The minimum direct gaps shown below were computed for 9 crystals that contain silicon using optB88-vdW in SIESTA. All calculations start from crystal structures that were first relaxed with r2SCAN. Note that the mean atomic mass is determined by the composition, not by the calculations.

<table>
<tr><th>crystal</th><th>minimum direct gap (eV)</th><th>mean atomic mass (u)</th></tr>
<tr><td>FeSi (P2_13)</td><td>0.2</td><td>42</td></tr>
<tr><td>BaSi2 (Pnma)</td><td>0.9</td><td>64</td></tr>
<tr><td>SiGe (zinc blende)</td><td>1.7</td><td>50</td></tr>
<tr><td>CdSi2SnO6 (C2/c)</td><td>3.2</td><td>38</td></tr>
<tr><td>Si2GeSnO8 (P3)</td><td>3.7</td><td>31</td></tr>
<tr><td>Zr2SiGeO8 (I-4)</td><td>4.2</td><td>34</td></tr>
<tr><td>TiSi2GeO8 (P3)</td><td>4.4</td><td>25</td></tr>
<tr><td>Hf2SiGeO8 (I-4)</td><td>4.7</td><td>49</td></tr>
<tr><td>SiO2 (P1)</td><td>6.2</td><td>20</td></tr>
</table>

The largest minimum direct gap in the table belongs to SiO2 (6.2 eV), and the smallest to FeSi (0.2 eV). The minimum direct gap and the mean atomic mass broadly move in opposite directions: where the minimum direct gap is larger, the mean atomic mass is usually lower. An example of an exception is provided by Hf2SiGeO8 and Si2GeSnO8. The minimum direct gap is larger for Hf2SiGeO8 (4.7 eV) than for Si2GeSnO8 (3.7 eV), but the mean atomic mass is higher for Hf2SiGeO8, at 49 u against 31 u. The 6 crystals that contain oxygen have a mean minimum direct gap of 4.4 eV, compared with 0.9 eV for the rest.